### Calculated mean nearest-neighbour distance and density of crystals of three elements

Below are 10 crystals of three elements with their mean nearest-neighbour distance and density, as calculated using SIESTA 5.4.2 with PW91. Mean atomic masses were derived from the formulas, not obtained from the calculations.

| crystal | structure | mean nearest-neighbour distance (Å) | mean atomic mass (u) | density (g/cm³) |
|---|---|---|---|---|
| LiBO2 | P2_1/c | 1.5152 | 12.4 | 2.13 |
| InB2N3 | P3m1 | 1.6409 | 29.7 | 5.48 |
| Zn3CdO4 | P3m1 | 2.0042 | 46.6 | 5.87 |
| HfPbO4 | P-4m2 | 2.1250 | 74.9 | 9.81 |
| LiAg5F6 | P-3m1 | 2.4021 | 55.0 | 6.53 |
| ZnHgS2 | P3m1 | 2.4095 | 82.5 | 5.94 |
| HfTiSi4 | Amm2 | 2.5482 | 56.4 | 6.02 |
| Hg3SeS2 | P3m1 | 2.6135 | 124.1 | 7.30 |
| BaPd2As2 | P4/mmm | 2.7813 | 100.0 | 7.35 |
| Li2SiPb | P6_3/mmc | 2.8647 | 62.3 | 4.52 |

Mean nearest-neighbour distance ranges from 1.5152 Å for LiBO2 up to 2.8647 Å for Li2SiPb. Mean nearest-neighbour distance and mean atomic mass tend to rise together here, with some exceptions. Compare HfTiSi4 with HfPbO4. The mean nearest-neighbour distance of HfTiSi4 is larger (2.5482 Å against 2.1250 Å), yet its mean atomic mass (56.4 u) is lower than that of HfPbO4 (74.9 u).